**Data for films with (10-11) faces: calculated surface energy, work function and density of states near the Fermi level**

We calculated the surface energy, work function and density of states near the Fermi level of 13 films with (10-11) faces with r2SCAN. The calculations were run in VASP, and the results are collected in the table below.

```
crystal,crystal structure,film,surface energy (J/m²),work function (eV),DOS within 0.2 eV of the Fermi level (states/eV per atom)
Zr3O2(10-11),R-3c,13.8 Å,1.8,2.9,0.443
ThCu2(10-11),P6/mmm,10.1 Å,1.3,3.1,0.790
ZrO(10-11),P-62m,10.4 Å,1.7,3.1,0.205
ThAg2(10-11),P6/mmm,10.3 Å,1.1,3.5,0.778
Ta2N(10-11),P-31m,6.7 Å,3.0,3.6,0.615
Mo2O3(10-11),R-3c,9.7 Å,2.3,3.9,0.330
Ti(10-11),hcp,15.4 Å,2.1,3.9,1.334
HfB2(10-11),P6/mmm,14.9 Å,3.1,4.3,0.170
Ag(10-11),P6_3/mmc,4.2 Å,1.0,4.5,0.283
TiB2(10-11),P6/mmm,10.1 Å,3.2,4.5,0.289
VB2(10-11),P6/mmm,7.8 Å,2.2,4.6,0.333
Ag2Pd7(10-11),P-31m,10.6 Å,1.6,4.8,1.389
Ru(10-11),hcp,10.2 Å,3.2,5.0,1.020
```

Knowing the density of states near the Fermi level of a crystal here tells one little about its surface energy. For the 3 crystals that contain boron, the mean density of states near the Fermi level comes to 0.264 states/eV per atom. The remaining crystals give a mean of 0.719 states/eV per atom. The highest density of states near the Fermi level in the table belongs to Ag2Pd7(10-11) (1.389 states/eV per atom). The lowest density of states near the Fermi level belongs to HfB2(10-11) (0.170 states/eV per atom).